# Computed formation energy and volume per atom for a set of crystals of four elements

Calculations with PBE+D3(BJ) in VASP gave the formation energy and volume per atom of the 8 crystals of four elements shown below.

| crystal | formation energy (eV/atom) | volume per atom (Å³) |
|---|---|---|
| HgSnTeSe (R3m) | -0.09 | 32.643 |
| InBi2SbTe6 (Pm) | -0.20 | 32.216 |
| MnBi2Te2Se2 (R3m) | -0.30 | 27.843 |
| SbAsTe2Se (R3m) | -0.12 | 27.499 |
| VInP2Cl2 (Cm) | -0.43 | 23.573 |
| MgAlGaS4 (R3m) | -1.02 | 19.872 |
| ReWSn2S8 (P3m1) | -0.37 | 19.598 |
| Re2W2Se3S5 (P3m1) | -0.56 | 17.938 |

At the two ends of the range in volume per atom stand HgSnTeSe, with 32.643 Å³, and Re2W2Se3S5, with 17.938 Å³. Where the formation energy is higher, the volume per atom is mostly larger too. SbAsTe2Se and InBi2SbTe6 depart from this. SbAsTe2Se has the higher formation energy (-0.12 eV/atom against -0.20 eV/atom), yet its volume per atom is smaller (27.499 Å³ against 32.216 Å³). For the 4 entries that contain tellurium, the mean volume per atom comes to 30.050 Å³. For the rest it is 20.245 Å³.